Here we look at 7 crystals of space group P4/m. The table shows their formation energy, effective electron mass and band gap. We calculated these values with r2SCAN, using the unnamed plane-wave code.

| crystal | formation energy (eV/atom) | electron mass (mₑ) | band gap (eV) |
|---|---|---|---|
| Li2BiSbO6 | -1.3941 | 0.31 | 0.557 |
| Li2NbSbO6 | -2.1902 | 0.38 | 2.283 |
| Li2WSnO6 | -2.0766 | 0.44 | 2.856 |
| Li2TaNbO6 | -2.7601 | 0.48 | 2.509 |
| Li2TiWO6 | -2.5665 | 0.52 | 1.949 |
| MoTe3O12 | -1.1260 | 0.73 | 1.498 |
| Sr4Zr2HfTiO12 | -3.5581 | 0.81 | 3.191 |

The formation energy and the band gap tend to move in opposite directions. Where the formation energy is higher, the band gap is usually smaller. A few crystals may not follow this. Not every crystal follows this trend. Compare Li2WSnO6 with Li2TiWO6. Li2WSnO6 has the higher formation energy of the two, -2.0766 eV/atom against -2.5665 eV/atom. Yet its band gap is larger, 2.856 eV against 1.949 eV. Let us start with the band gap. Sr4Zr2HfTiO12 has the largest band gap in the table, at 3.191 eV. Li2BiSbO6 has the smallest, at 0.557 eV.